Below you find the volume per atom and density for 10 crystals of space group Pmm2. The numbers are calculated values. We used r2SCAN in the unnamed code. Mean atomic mass comes straight from the chemical formula, not from the calculations.

| crystal | volume per atom (Å³) | density (g/cm³) | mean atomic mass (u) |
|---|---|---|---|
| Sr2AlGaGe2 | 25.2 | 4.59 | 69.53 |
| ZrNbPb2O6 | 14.1 | 8.18 | 69.45 |
| W3TeO12 | 13.7 | 6.61 | 54.44 |
| HfTi2VO8 | 10.0 | 6.24 | 37.76 |
| KLaZr2O6 | 14.2 | 5.33 | 45.64 |
| Zr3Ag3Hg2 | 20.2 | 10.25 | 124.81 |
| Pt2WMo | 15.2 | 18.31 | 167.49 |
| CrW3O12 | 13.6 | 6.09 | 49.72 |
| Si3SnO8 | 8.9 | 5.17 | 27.58 |
| Zn3Ag3Pb2 | 20.1 | 9.64 | 116.77 |

Compare the volume per atom with the mean atomic mass. On the whole, a larger volume per atom comes with a higher mean atomic mass. Sr2AlGaGe2 and Pt2WMo break the pattern. Sr2AlGaGe2 has the larger volume per atom, at 25.2 Å³ against 15.2 Å³. Its mean atomic mass, 69.53 u, is lower than the 167.49 u of Pt2WMo. Compare KLaZr2O6 with W3TeO12 as well. For KLaZr2O6, the volume per atom is larger: 14.2 Å³ against 13.7 Å³. The mean atomic mass of KLaZr2O6 is lower all the same, with 45.64 u against 54.44 u.